### Calculated minimum direct gap and Poisson's ratio of crystals that contain germanium

Here I report calculated minimum direct gap and Poisson's ratio for 15 crystals that contain germanium. All values come from PBEsol calculations carried out in Quantum ESPRESSO. Calculations of this type leave open whether each crystal can be made. Several of them are known only on paper.

| crystal | minimum direct gap (eV) | Poisson's ratio |
|---|---|---|
| CaGeO3 (R-3c) | 2.90 | 0.30 |
| HfPdGe (half-Heusler) | 1.51 | 0.32 |
| BaGaGeH (P3m1) | 0.19 | 0.19 |
| MgIn2GeN4 (I-4) | 0.88 | 0.30 |
| Ru4Si3Ge (R3) | 0.29 | 0.29 |
| Si7Ge (P-4m2) | 0.56 | 0.23 |
| HfGe2SnO8 (Cmmm) | 1.79 | 0.29 |
| Y2SiGeO7 (Cm) | 4.48 | 0.33 |
| SiGe (R-3m) | 0.46 | 0.22 |
| ZrGeO4 (I-4m2) | 3.40 | 0.36 |
| LiGeBSe4 (I-4) | 2.13 | 0.29 |
| SiGe3 (P3m1) | 0.22 | 0.22 |
| NaAlGe (half-Heusler) | 0.23 | 0.22 |
| TiGeO3 (cubic perovskite) | 2.09 | 0.30 |
| LiAlGeO4 (I-4) | 4.28 | 0.26 |

At the upper end of the minimum direct gap values lies Y2SiGeO7 with 4.48 eV. At the lower end lies BaGaGeH with 0.19 eV. A higher Poisson's ratio mostly goes along with a larger minimum direct gap in this set.

An exception: HfPdGe has a higher Poisson's ratio than LiAlGeO4 (0.32 against 0.26), yet its minimum direct gap of 1.51 eV is smaller than the 4.28 eV of LiAlGeO4. The mean minimum direct gap is 3.16 eV for the 6 crystals that contain oxygen and 0.72 eV for those that do not.